### Overview of the calculated layer spacing, interlayer binding energy and mean nearest-neighbour distance of sheets that contain bismuth

The layer spacing, interlayer binding energy and mean nearest-neighbour distance reported here for 9 sheets that contain bismuth are calculated values. They were obtained with UPET, using PET-OMat-S+D3(BJ).

| crystal | form | layer spacing (Å) | binding energy of the two layers (J/m²) | mean nearest-neighbour distance (Å) |
|---|---|---|---|---|
| Bi2S3 | parallel, S over Bi | 9.27 | 0.304 | 2.7773 |
| BiAsTeSe2 | turned 180°, Te over Se | 10.50 | 0.210 | 2.8300 |
| BiSbSe3 | turned 180°, Se over a deeper Se | 9.57 | 0.359 | 2.8594 |
| Bi2Se2S | turned 180°, Se over Bi | 9.55 | 0.317 | 2.8744 |
| BiSbTeSe2 | parallel, Se over Se | 10.68 | 0.182 | 2.9015 |
| Bi2Se3 | turned 180°, Se over Bi | 9.62 | 0.334 | 2.9018 |
| Bi2TeSe2 | parallel, Se over Bi | 9.99 | 0.323 | 2.9429 |
| MnBi2Te4 | turned 180°, Te over Bi | 13.67 | 0.373 | 2.9743 |
| Bi2Te3 | parallel, Te over a deeper Te | 10.20 | 0.385 | 3.0954 |

The mean nearest-neighbour distances and interlayer binding energies in the table are broadly correlated: crystals with a larger mean nearest-neighbour distance mostly show a higher interlayer binding energy. One deviation from the trend is found when BiSbTeSe2 is compared with Bi2S3: with a larger mean nearest-neighbour distance (2.9015 Å against 2.7773 Å), BiSbTeSe2 nevertheless has an interlayer binding energy that is lower (0.182 J/m² against 0.304 J/m²). Another deviation is observed for Bi2TeSe2 and BiSbSe3. The larger mean nearest-neighbour distance is obtained for Bi2TeSe2 (2.9429 Å, against 2.8594 Å for BiSbSe3), but the interlayer binding energy of Bi2TeSe2, 0.323 J/m², is lower than the value of 0.359 J/m² obtained for BiSbSe3. With 0.385 J/m², Bi2Te3 has the highest interlayer binding energy of all crystals in the table, whereas the interlayer binding energy of BiSbTeSe2 is lowest, at 0.182 J/m².